Table of density of states near the Fermi level and formation energy, crystals that contain tellurium

For 14 crystals that contain tellurium, density of states near the Fermi level and formation energy were calculated with r2SCAN, using the unnamed code. The results are tabulated below.

| crystal | structure | DOS within 0.2 eV of the Fermi level (states/eV per atom) | formation energy (eV/atom) |
|---|---|---|---|
| LaScTe | P4/nmm | 0.816 | -1.100 |
| Lu3ZrTe4 | Pm-3m | 0.782 | -1.085 |
| InBiTeO2 | I4mm | 0.177 | -1.031 |
| Cd4TeSe3 | Pm-3m | 0.219 | -0.564 |
| Cd2Sn2TeS3 | P3m1 | 0.048 | -0.440 |
| RhTe2 | CdI2 type | 0.523 | -0.434 |
| GaInTeSe | P4/mmm | 0.315 | -0.337 |
| Pd2Te3 | R-3 | 0.557 | -0.332 |
| InCuTe2 | R3m | 0.094 | -0.315 |
| CdAg2PbTeS3 | Cm | 0.119 | -0.304 |
| AuPd2Te6 | P-31m | 0.524 | -0.239 |
| GaCuTe2 | P4/mmm | 0.456 | -0.080 |
| Hg4Te2SeS | P4/mmm | 0.514 | -0.034 |
| Ru2AsTe | Pmm2 | 0.433 | 0.080 |

The table gives no clear connection between density of states near the Fermi level and formation energy. Of all entries, Ru2AsTe shows the highest formation energy (0.080 eV/atom) and LaScTe the lowest (-1.100 eV/atom).